For 12 point defects in crystals that contain nitrogen, the maximum atomic spin moment and defect formation energy were obtained from PBE calculations carried out in the unnamed code, and the results are compiled below.

| crystal | crystal structure | defect | max. spin moment of an atom (μB) | defect formation energy (eV) |
|---|---|---|---|---|
| MnFe7N2 | P4/mmm | Fe-on-N antisite, cell of 40 atoms | 3.6 | 4.296 |
| V3Mn3Ga2N2 | P-4m2 | Mn-on-Ga antisite (next to 4 Mn and 8 V), cell of 40 atoms | 2.3 | 0.730 |
| ZrHfCrN3 | P3m1 | N vacancy (next to 3 Cr and 3 Hf), cell of 35 atoms | 1.9 | 1.976 |
| SiGe5N8 | Pm | Ge vacancy (site 4 of 5), cell of 41 atoms | 0.6 | 8.717 |
| Mg2SiSnN4 | I-4 | Si vacancy, cell of 39 atoms | 0.6 | 11.298 |
| Al3Ga5N8 | P3m1 | Ga vacancy (site 5 of 5), cell of 47 atoms | 0.5 | 7.020 |
| AlN | wurtzite | Al vacancy, cell of 35 atoms | 0.4 | 9.105 |
| Si3N4 | I-43d | Si vacancy, cell of 27 atoms | 0.4 | 10.134 |
| Zr3Hf3N8 | Imm2 | Zr vacancy (6-fold site), cell of 27 atoms | 0.3 | 10.863 |
| Al3Ga2InN6 | P3m1 | Al interstitial, cell of 49 atoms | 0.1 | 5.460 |
| MgZnSi2N4 | P2_1 | N vacancy (site 1 of 4), cell of 31 atoms | 0.1 | 5.146 |
| SrLiN | P4_2/mmc | N vacancy, cell of 23 atoms | 0.0 | 2.177 |

The upper end of the defect formation energy range is occupied by the Si vacancy in Mg2SiSnN4 (11.298 eV) and the lower end by the Mn-on-Ga antisite in V3Mn3Ga2N2 (0.730 eV). The defect formation energies are not ordered in any evident manner by the maximum atomic spin moments. For the 4 crystals that contain silicon, the defect formation energy averages 8.824 eV, against 5.203 eV for all other entries. The defect energies are calculated for neutral defects, with atoms exchanged with the pure elements.